Density and volume per atom for a set of crystals of space group P6/mmm

Here are the density and volume per atom I calculated for 11 crystals of space group P6/mmm, using PBE as implemented in the unnamed code.

```
crystal   density (g/cm³)  volume per atom (Å³)
Cr2W                11.74                  13.6
HfO2                11.52                  10.1
BaTa3O2              9.72                  20.3
Ge5F                 6.10                  17.3
ZnSb2O               5.93                  22.7
B2SbN                4.14                  15.8
AlGa3Sb2             3.77                  35.2
TeO5                 3.55                  16.2
Sr2Br                2.83                  49.9
Na3Ti2O              1.35                  36.9
K3ScSi               1.30                  48.7
```

The density tends to move opposite to the volume per atom, in the sense that crystals whose volume per atom is larger mostly have a lower density. Not every pair fits, though. BaTa3O2 has a volume per atom of 20.3 Å³ and B2SbN one of 15.8 Å³, so BaTa3O2 is the one with the larger volume per atom, and still its density of 9.72 g/cm³ is higher than the 4.14 g/cm³ of B2SbN. Although the atoms of BaTa3O2 take up more room than those of B2SbN, BaTa3O2 is still denser. The reason is the mean atomic mass: 118.7 u for BaTa3O2 against 39.3 u for B2SbN. Density is mean atomic mass over volume per atom, so the heavier atoms more than make up for the larger volume. Sr2Br comes out with the largest volume per atom in the table (49.9 Å³), and HfO2 with the smallest volume per atom (10.1 Å³).